## Films that contain platinum, calculated work function and density of states near the Fermi level

The following values of work function and density of states near the Fermi level were calculated for 9 films that contain platinum with LDA, using VASP. The calculations used structures previously relaxed with PBE.

```
crystal,crystal structure,film,work function (eV),DOS within 0.2 eV of the Fermi level (states/eV per atom)
Pt3Ir(110),P4/mmm,7.9 Å,6.0,1.63
Ni3Pt(111),Cu3Au type,4.2 Å,5.6,2.00
Ni2PdPt(100),–,"9 Å, Pd at the surface",5.5,1.78
VPt2(010),Immm,9.6 Å,5.1,1.24
PdPtSi2(100),Pmn2_1,7.1 Å,5.0,0.39
PdPtSiGe(010),Pmc2_1,18.5 Å,5.0,0.40
Al3NiPt(11-20),P3m1,8.3 Å,4.9,0.35
HfPtSi2(010),Pmc2_1,20.4 Å,3.7,0.56
Ca2ZnPt(010),Amm2,8.5 Å,3.2,0.54
```

The work function ranges from 3.2 eV for Ca2ZnPt(010) to 6.0 eV for Pt3Ir(110). The work function is mostly larger where the density of states near the Fermi level is higher, though not in every case. The tendency does not hold for HfPtSi2(010) and PdPtSi2(100). Although HfPtSi2(010) has the higher density of states near the Fermi level, 0.56 states/eV per atom compared with 0.39 states/eV per atom, its work function of 3.7 eV is smaller than the 5.0 eV of PdPtSi2(100).